**Band gap, mean nearest-neighbour distance, formation energy and density, crystals of four elements**

Calculated band gap, mean nearest-neighbour distance, formation energy and density for 9 crystals of four elements. Method PBEsol, program VASP 6.6.1.

```
crystal              band gap (eV)  mean nearest-neighbour distance (Å)  formation energy (eV/atom)  density (g/cm³)
ZrHf2TiO8 (C222)             2.995                                2.000                     -3.4774            6.507
KInBrCl (P4mm)               2.393                                3.254                     -1.2866            3.980
Zr2HfTiO8 (R-3m)             1.960                                2.126                     -3.3803            7.182
SrCu4PbO4 (I-4m2)            1.337                                1.955                     -1.0442            7.015
AlBSbP (I2_12_12_1)          0.172                                2.187                      0.0558            4.165
AlSbAsN (R3m)                0.000                                2.163                      0.3500            4.889
ScMnCoMo (P4mm)              0.000                                2.562                     -0.0435            7.643
TiIrRu2Si4 (Pm)              0.000                                2.458                     -0.5646            8.534
ZrHf2CN2 (P3m1)              0.000                                2.249                     -1.6861           11.434
```

Averaged over the 3 crystals that contain oxygen, the band gap is 2.097 eV. Over the rest it is 0.427 eV. In most rows a higher formation energy goes with a smaller band gap. AlBSbP and ZrHf2CN2 go against the trend. Formation energy: 0.0558 eV/atom and -1.6861 eV/atom. Band gap: 0.172 eV and 0.000 eV, so the band gap of AlBSbP is larger.